### Films with (0001) faces: mean nearest-neighbour distance and surface energy

For 8 films with (0001) faces, the mean nearest-neighbour distance and surface energy were calculated with PET-MAD-S 1.6 using UPET. The results are given in the table.

| crystal | crystal structure | film | mean nearest-neighbour distance (Å) | surface energy (J/m²) |
|---|---|---|---|---|
| BaSr4(0001) | R-3m | 17.2 Å | 4.2612 | 0.364 |
| Zr3N2(0001) | R-3c | 10.4 Å | 2.1730 | 2.574 |
| Au(0001) | P6_3/mmc | 16.7 Å | 2.9173 | 0.782 |
| Fe(0001) | hcp | 3.8 Å | 2.2704 | 3.037 |
| Ag(0001) | hcp | 12.0 Å | 2.9024 | 0.897 |
| GeO2(0001) | P3_221 | 5.8 Å | 1.6905 | 1.858 |
| Li3Bi(0001) | P6_3/mmc | 16.9 Å | 2.7464 | 0.391 |
| Zr(0001) | hcp | 10.3 Å | 3.0712 | 1.787 |

Of the crystals in the table, BaSr4(0001) has the largest mean nearest-neighbour distance (4.2612 Å) and GeO2(0001) the smallest mean nearest-neighbour distance (1.6905 Å). For most pairs of crystals in the table, the one with the higher surface energy has the smaller mean nearest-neighbour distance. One deviation concerns Zr(0001) and Li3Bi(0001): with 1.787 J/m² against 0.391 J/m², Zr(0001) has the higher surface energy, yet its mean nearest-neighbour distance, 3.0712 Å, is larger than the 2.7464 Å of Li3Bi(0001). Fe(0001) and GeO2(0001) also depart from the trend. Fe(0001) has the higher surface energy (3.037 J/m² against 1.858 J/m²) but the larger mean nearest-neighbour distance (2.2704 Å against 1.6905 Å).